Table of net spin moment per atom, density and mean nearest-neighbour distance for crystals of space group P6_3/mmc

The table below lists the calculated net spin moment per atom, density and mean nearest-neighbour distance of 17 crystals of space group P6_3/mmc, obtained with PBE in VASP 6.6.1. Keep in mind that the mean atomic mass follows from the formula alone.

| crystal | mean atomic mass (u) | net moment per atom (μB) | density (g/cm³) | mean nearest-neighbour distance (Å) |
|---|---|---|---|---|
| GaInCu2O5 | 44 | 0.215 | 5.978 | 1.99 |
| NiAgO2 | 50 | 0.232 | 7.045 | 2.00 |
| VHI | 60 | 1.000 | 4.184 | 2.11 |
| TiHI | 59 | 0.667 | 3.911 | 2.15 |
| CrSi | 40 | 0.947 | 3.830 | 2.33 |
| MnAlNi | 47 | 1.076 | 6.144 | 2.45 |
| TiCo2 | 55 | 0.314 | 7.497 | 2.46 |
| Co | 59 | 1.618 | 9.034 | 2.48 |
| Co3W | 90 | 0.229 | 12.961 | 2.50 |
| NbMn2 | 68 | 0.223 | 8.537 | 2.51 |
| YAlFe3Si | 52 | 0.744 | 5.853 | 2.52 |
| MnGaPt | 107 | 1.238 | 11.719 | 2.60 |
| LaCrGe3 | 82 | 0.260 | 7.060 | 2.63 |
| Ti2Ag | 68 | 0.582 | 6.403 | 2.73 |
| EuAgAs | 112 | 2.332 | 7.782 | 2.85 |
| Zr2Ti | 77 | 0.550 | 5.808 | 2.95 |
| RbNiI3 | 105 | 0.400 | 4.560 | 3.02 |

Of all entries, RbNiI3 shows the largest mean nearest-neighbour distance (3.02 Å), while GaInCu2O5 shows the smallest (1.99 Å). Mean atomic mass and mean nearest-neighbour distance tend to move together here, a higher mean atomic mass mostly coming with a larger mean nearest-neighbour distance.

Against the tendency, VHI combines a higher mean atomic mass than YAlFe3Si (60 u against 52 u) with a mean nearest-neighbour distance that is smaller (2.11 Å against 2.52 Å). Likewise, compare MnGaPt with Zr2Ti. The mean atomic mass of MnGaPt is higher (107 u versus 77 u), and still its mean nearest-neighbour distance of 2.60 Å is smaller than that of Zr2Ti, which is 2.95 Å.